### Density, density of states near the Fermi level, Fermi velocity and volume per atom for a set of crystals that contain nickel

Here are 16 crystals that contain nickel with their density, density of states near the Fermi level, Fermi velocity and volume per atom, all calculated with PBEsol in Quantum ESPRESSO 7.5.

```
crystal             density (g/cm³)  DOS within 0.2 eV of the Fermi level (states/eV per atom)  mean Fermi velocity (×10⁵ m/s)  volume per atom (Å³)
NiMoGe (I4mm)                  9.56                                                        0.7                            2.74                13.153
Al2NiW (Heusler)               9.10                                                        0.8                            4.03                13.527
FeNi3 (Pmmm)                   9.09                                                        1.0                            2.73                10.588
Ni2SiGe (Pmm2)                 7.51                                                        0.3                            5.84                12.054
MnNiTe2 (R-3m)                 7.67                                                        0.5                            4.51                19.952
Al3Ni (C2/m)                   4.17                                                        0.5                            6.56                13.893
Co2NiGe (Heusler)              9.47                                                        1.2                            2.41                10.925
NiAu2Sn (Heusler)             14.41                                                        0.6                            5.94                16.463
CoNi2 (P-3m1)                  9.40                                                        1.2                            3.15                10.384
MnGaNi2 (Heusler)              8.63                                                        0.7                            4.18                11.647
Ni2PdPt (Cmmm)                13.68                                                        1.6                            2.65                12.714
NiPd (Pmmn)                   10.82                                                        1.6                            2.32                12.667
ZnNi3 (Cu3Au type)             9.21                                                        1.0                            2.44                10.888
InNi (R-3m)                    9.18                                                        0.5                            6.11                15.693
LiNi2Ge (Heusler)              7.46                                                        0.6                            4.83                10.959
NiRuSi2 (P4/mmm)               7.69                                                        0.3                            4.78                11.652
```

On the whole, the density of states near the Fermi level rises with the density: where the density is higher, the density of states near the Fermi level tends to be higher too. Against this tendency, NiAu2Sn has a higher density than FeNi3 (14.41 g/cm³ against 9.09 g/cm³) and yet a lower density of states near the Fermi level (0.6 states/eV per atom against 1.0 states/eV per atom).